The table below gives the minimum optical phonon frequency, density and maximum zone-centre phonon frequency without LO shift of 10 crystals of space group I4mm that contain selenium, calculated with PET-MAD-S 1.6 in UPET.

```
crystal,min. optical phonon at Γ (cm⁻¹),density (g/cm³),"max. phonon at Γ, no LO shift (cm⁻¹)"
ZrMoSe5,-44.3,3.360,291.51
VMoSe5,24.2,3.639,287.41
HfMoSe5,-47.1,3.935,291.95
TaVSe5,-49.1,4.023,284.28
HfWSe5,-44.9,4.540,313.23
GeSn4Te4Se,-91.8,6.146,141.85
ZnSn4Te4Se,-92.9,6.260,145.41
CdSn4Te4Se,-70.2,6.355,133.97
BePb4Se4S,-337.4,7.089,615.48
ZnPb4Se4S,-123.1,7.447,232.14
```

The highest density belongs to ZnPb4Se4S (7.447 g/cm³), and the lowest density to ZrMoSe5 (3.360 g/cm³). The density and the minimum optical phonon frequency tend to move in opposite directions: crystals with a higher density mostly show a lower minimum optical phonon frequency.

For VMoSe5 and ZrMoSe5 the tendency is reversed. The density is 3.639 g/cm³ for VMoSe5 and 3.360 g/cm³ for ZrMoSe5, while the minimum optical phonon frequency is 24.2 cm⁻¹ and −44.3 cm⁻¹, so that the minimum optical phonon frequency of VMoSe5 is higher despite its higher density. Averaged over the 3 crystals that contain molybdenum, the density is 3.645 g/cm³. For the remaining crystals it is 5.980 g/cm³.

Where the table gives a phonon frequency below zero, this represents an imaginary frequency. The corresponding structure is therefore not stable in this form. Whether each of these crystals can be made is not something these calculations reveal, and a number of them exist only on paper.